**Band gap and transverse speed of sound of crystals of three elements**

Calculations with PBEsol+D3 in SIESTA gave the band gap and transverse speed of sound of 14 crystals of three elements, which are listed in the table.

| crystal | structure | band gap (eV) | transverse speed of sound (km/s) |
|---|---|---|---|
| Ca4H3F5 | P-43m | 4.75 | 3.731 |
| Rb3BrCl2 | P-3m1 | 4.54 | 1.544 |
| CaCdF4 | Pmmn | 4.26 | 2.690 |
| KNa3H4 | Pm-3m | 2.76 | 3.305 |
| KPbF3 | cubic perovskite | 2.68 | 1.657 |
| NaAgBr2 | R-3m | 2.30 | 1.594 |
| AlAgS2 | I-42d | 2.07 | 2.134 |
| CdZnS2 | R3m | 1.53 | 2.243 |
| InAlN2 | P-4m2 | 1.28 | 3.572 |
| Zn4S3O | P-43m | 1.25 | 2.733 |
| KBiO3 | R-3 | 1.15 | 2.046 |
| LiZnN | half-Heusler | 0.81 | 3.972 |
| Zn3Te2Se | P3m1 | 0.71 | 1.943 |
| In3AsP2 | C222_1 | 0.39 | 2.396 |

The transverse speed of sound was highest for LiZnN and lowest for Rb3BrCl2, with values of 3.972 km/s and 1.544 km/s. In this set, the band gap did not follow the transverse speed of sound in any clear way.

Since the band gaps were calculated with PBEsol+D3, they are usually smaller than measured ones.